Listed below are 18 crystals of space group P2/m with their Fermi velocity and formation energy. These are calculated values, obtained with PBEsol in VASP. The mean atomic mass in the table is not a result of the calculations. It follows directly from the formula.

| crystal | mean atomic mass (u) | mean Fermi velocity (×10⁵ m/s) | formation energy (eV/atom) |
|---|---|---|---|
| MnFeCo2 | 57 | 2.3 | 0.095 |
| CoNi2Pd | 71 | 2.5 | 0.077 |
| FeNiPd2 | 82 | 2.9 | 0.015 |
| Ti2CoMo | 63 | 3.0 | −0.107 |
| Fe2NiPt | 91 | 3.2 | −0.054 |
| Ti2FeMo | 62 | 3.2 | −0.091 |
| ZrTiGe2 | 71 | 3.5 | −0.600 |
| ZrNb3 | 92 | 3.5 | 0.063 |
| LuVMo2 | 104 | 3.7 | 0.273 |
| ScVMo2 | 72 | 3.8 | 0.127 |
| TiTaW2 | 149 | 3.9 | −0.036 |
| TiTaMo2 | 105 | 4.0 | −0.084 |
| Nb3Ag | 97 | 4.1 | 0.139 |
| HfCrMo2 | 106 | 4.4 | 0.123 |
| Nb2VRe | 106 | 5.1 | −0.142 |
| TaNbMo2 | 116 | 6.2 | −0.095 |
| AgAuPt2 | 174 | 6.2 | −0.028 |
| Cu2AgPt | 108 | 7.3 | 0.000 |

Crystals with a higher Fermi velocity tend, on the whole, to have a higher mean atomic mass as well. An exception can be seen in Nb2VRe, whose Fermi velocity (5.1 ×10⁵ m/s) is higher than that of TiTaW2 (3.9 ×10⁵ m/s), while its mean atomic mass (106 u) is lower than that of TiTaW2 (149 u).

Likewise, Ti2FeMo has a higher Fermi velocity than CoNi2Pd, at 3.2 ×10⁵ m/s against 2.5 ×10⁵ m/s, but a lower mean atomic mass, at 62 u against 71 u. Of the crystals in the table, Cu2AgPt has the highest Fermi velocity, at 7.3 ×10⁵ m/s, and MnFeCo2 has the lowest Fermi velocity, at 2.3 ×10⁵ m/s.